## Formation energy, density and mean nearest-neighbour distance across crystals that contain antimony

We calculate the formation energy, density and mean nearest-neighbour distance of 18 crystals that contain antimony with PBE+D3(BJ) in VASP 6.6.1 and collect the values in the table below.

```json
[
  {"crystal": "SbIF4 (P4/nmm)", "formation energy (eV/atom)": -1.5753, "density (g/cm³)": 4.56, "mean nearest-neighbour distance (Å)": 2.14},
  {"crystal": "NbSbCl8 (Cmmm)", "formation energy (eV/atom)": -1.0308, "density (g/cm³)": 3.08, "mean nearest-neighbour distance (Å)": 2.39},
  {"crystal": "BiSb3S4Br4 (Pm)", "formation energy (eV/atom)": -0.6496, "density (g/cm³)": 5.38, "mean nearest-neighbour distance (Å)": 2.69},
  {"crystal": "RuSbBr6 (P-31m)", "formation energy (eV/atom)": -0.6073, "density (g/cm³)": 4.73, "mean nearest-neighbour distance (Å)": 2.55},
  {"crystal": "Mg2SbSe2 (P6_3/mmc)", "formation energy (eV/atom)": -0.4477, "density (g/cm³)": 4.53, "mean nearest-neighbour distance (Å)": 2.65},
  {"crystal": "Sb2S3 (Pnma)", "formation energy (eV/atom)": -0.3843, "density (g/cm³)": 4.82, "mean nearest-neighbour distance (Å)": 2.54},
  {"crystal": "AlSbTeSe2 (R3m)", "formation energy (eV/atom)": -0.3723, "density (g/cm³)": 5.69, "mean nearest-neighbour distance (Å)": 2.73},
  {"crystal": "GaCuSb2S5 (P3m1)", "formation energy (eV/atom)": -0.3591, "density (g/cm³)": 5.01, "mean nearest-neighbour distance (Å)": 2.55},
  {"crystal": "BiSbTeSeS (P2/m)", "formation energy (eV/atom)": -0.2629, "density (g/cm³)": 6.71, "mean nearest-neighbour distance (Å)": 2.81},
  {"crystal": "Bi2Sb2Te3S3 (C2/m)", "formation energy (eV/atom)": -0.2567, "density (g/cm³)": 6.55, "mean nearest-neighbour distance (Å)": 2.83},
  {"crystal": "Bi2Sb2Te3Se3 (C2/m)", "formation energy (eV/atom)": -0.2522, "density (g/cm³)": 7.13, "mean nearest-neighbour distance (Å)": 2.90},
  {"crystal": "InAuSbCl (Pmn2_1)", "formation energy (eV/atom)": -0.2149, "density (g/cm³)": 8.12, "mean nearest-neighbour distance (Å)": 2.60},
  {"crystal": "Sb3TeSe2 (P-3m1)", "formation energy (eV/atom)": -0.1693, "density (g/cm³)": 6.41, "mean nearest-neighbour distance (Å)": 2.89},
  {"crystal": "NbSbAs2I2 (P-6m2)", "formation energy (eV/atom)": -0.1310, "density (g/cm³)": 6.10, "mean nearest-neighbour distance (Å)": 2.88},
  {"crystal": "AuSbP2Se6 (C2)", "formation energy (eV/atom)": -0.0533, "density (g/cm³)": 5.73, "mean nearest-neighbour distance (Å)": 2.30},
  {"crystal": "Sb2S (P4/nmm)", "formation energy (eV/atom)": 0.0368, "density (g/cm³)": 6.50, "mean nearest-neighbour distance (Å)": 2.89},
  {"crystal": "MoSbBr (P-6m2)", "formation energy (eV/atom)": 0.0399, "density (g/cm³)": 7.63, "mean nearest-neighbour distance (Å)": 2.72},
  {"crystal": "GaSb2AsP2 (Cm)", "formation energy (eV/atom)": 0.1185, "density (g/cm³)": 4.67, "mean nearest-neighbour distance (Å)": 2.48}
]
```

A higher density tends to go with a larger mean nearest-neighbour distance. InAuSbCl breaks the pattern relative to NbSbAs2I2. Its density is higher (8.12 g/cm³ against 6.10 g/cm³), and still its mean nearest-neighbour distance is smaller (2.60 Å against 2.88 Å).

SbIF4 and Mg2SbSe2 match closely in density, 4.56 g/cm³ against 4.53 g/cm³, but not in mean nearest-neighbour distance, 2.14 Å against 2.65 Å. The mean nearest-neighbour distance peaks at 2.90 Å for Bi2Sb2Te3Se3 and bottoms out at 2.14 Å for SbIF4.